Below are change in volume per atom, distance to the site's neighbours and substitution energy of 14 antimony-doped crystals. All values come from r2SCAN calculations run in the unnamed code.

```json
[
  {"crystal": "ZnS", "crystal structure": "P6_3mc", "defect": "Sb-doped, cell of 32 atoms", "change in volume (%)": 2.516, "mean distance to neighbours (Å)": 2.54, "substitution energy (eV)": 3.388},
  {"crystal": "Si4GeSn3", "crystal structure": "P2", "defect": "Sb-doped, cell of 32 atoms", "change in volume (%)": 0.027, "mean distance to neighbours (Å)": 2.71, "substitution energy (eV)": 0.430},
  {"crystal": "CoSi", "crystal structure": "P2_13", "defect": "Sb-doped, cell of 32 atoms", "change in volume (%)": 5.016, "mean distance to neighbours (Å)": 2.66, "substitution energy (eV)": 6.889},
  {"crystal": "AlGaBi2", "crystal structure": "Cm", "defect": "Sb-doped, cell of 24 atoms", "change in volume (%)": -0.826, "mean distance to neighbours (Å)": 2.69, "substitution energy (eV)": -0.479},
  {"crystal": "Si7Sn", "crystal structure": "R3", "defect": "Sb-doped, cell of 32 atoms", "change in volume (%)": -0.194, "mean distance to neighbours (Å)": 2.62, "substitution energy (eV)": 0.282},
  {"crystal": "AlRu", "crystal structure": "CsCl type", "defect": "Sb-doped, cell of 32 atoms", "change in volume (%)": 2.131, "mean distance to neighbours (Å)": 2.78, "substitution energy (eV)": 1.535},
  {"crystal": "HfTiSe4", "crystal structure": "Pc", "defect": "Sb-doped, cell of 24 atoms", "change in volume (%)": 1.292, "mean distance to neighbours (Å)": 2.79, "substitution energy (eV)": 2.010},
  {"crystal": "Ag4SnBi", "crystal structure": "F-43m", "defect": "Sb-doped, cell of 24 atoms", "change in volume (%)": -0.528, "mean distance to neighbours (Å)": 3.31, "substitution energy (eV)": 0.177},
  {"crystal": "HgS", "crystal structure": "P6_3mc", "defect": "Sb-doped, cell of 36 atoms", "change in volume (%)": 1.808, "mean distance to neighbours (Å)": 2.66, "substitution energy (eV)": 1.289},
  {"crystal": "TiFe4Si3", "crystal structure": "P4/mmm", "defect": "Sb-doped, cell of 32 atoms", "change in volume (%)": 2.835, "mean distance to neighbours (Å)": 2.46, "substitution energy (eV)": 3.731},
  {"crystal": "In4Te3", "crystal structure": "R-3m", "defect": "Sb-doped, cell of 28 atoms", "change in volume (%)": 0.888, "mean distance to neighbours (Å)": 3.14, "substitution energy (eV)": 0.703},
  {"crystal": "NbReSi", "crystal structure": "P-62m", "defect": "Sb-doped, cell of 27 atoms", "change in volume (%)": 3.461, "mean distance to neighbours (Å)": 2.68, "substitution energy (eV)": 2.866},
  {"crystal": "SiGeSnN4", "crystal structure": "Pm", "defect": "Sb-doped, cell of 28 atoms", "change in volume (%)": 0.123, "mean distance to neighbours (Å)": 2.02, "substitution energy (eV)": 1.887},
  {"crystal": "InN", "crystal structure": "wurtzite", "defect": "Sb-doped, cell of 36 atoms", "change in volume (%)": 5.026, "mean distance to neighbours (Å)": 2.62, "substitution energy (eV)": 2.754}
]
```

The change in volume per atom and the substitution energy tend to rise together, with some exceptions. The comparison between Sb-doped InN and Sb-doped TiFe4Si3 breaks the pattern. The change in volume per atom is 5.026 % for Sb-doped InN and 2.835 % for Sb-doped TiFe4Si3, but the substitution energy of Sb-doped InN, 2.754 eV, is lower than the 3.731 eV found for Sb-doped TiFe4Si3.

Likewise, Sb-doped AlRu has a larger change in volume per atom than Sb-doped HfTiSe4 (2.131 % against 1.292 %) while its substitution energy (1.535 eV) is lower than that of Sb-doped HfTiSe4 (2.010 eV). The change in volume per atom is largest for Sb-doped InN and smallest for Sb-doped AlGaBi2, at 5.026 % and −0.826 %. Crystals that contain tin, 4 in all, show a mean change in volume per atom of −0.143 %. For the others the mean is 2.415 %. A similar change in volume per atom does not ensure a similar substitution energy: Sb-doped CoSi and Sb-doped InN have 5.016 % and 5.026 %, yet 6.889 eV and 2.754 eV.

Defect energies are for neutral defects, with atoms exchanged with the pure elements.